# Crystals that contain bismuth, band gaps from calculation

For 9 crystals that contain bismuth, band gaps were computed at the LDA level using FLEUR and are summarized in the table. Input structures were relaxed with PBE+D3(BJ) in a separate step. The mean atomic mass column is obtained from composition alone, not from the calculations.

```
crystal          band gap (eV)  mean atomic mass (u)
Bi2S3 (Pnma)             1.087                 102.8
Bi2Se3 (Pnma)            0.760                 131.0
AuBiS2 (P3m1)            0.000                 117.5
BiI3 (P-31m)             2.021                 147.4
BiSbI3Cl3 (P3)           2.050                 102.2
InBiTeSe2 (R3m)          0.224                 121.9
Bi2TeSe2 (R-3m)          0.429                 140.7
Bi2Te2Se (R-3m)          0.000                 150.4
NbBiBr8 (C2/m)           0.405                  94.1
```

For BiI3 and BiSbI3Cl3, band gap agrees closely (2.021 eV against 2.050 eV), but mean atomic mass does not (147.4 u against 102.2 u). Mean atomic mass varies independently of band gap across the listed crystals, as far as the table shows. For the subset of 3 crystals that contain tellurium, the mean band gap is 0.218 eV. For the remaining crystals it is 1.054 eV.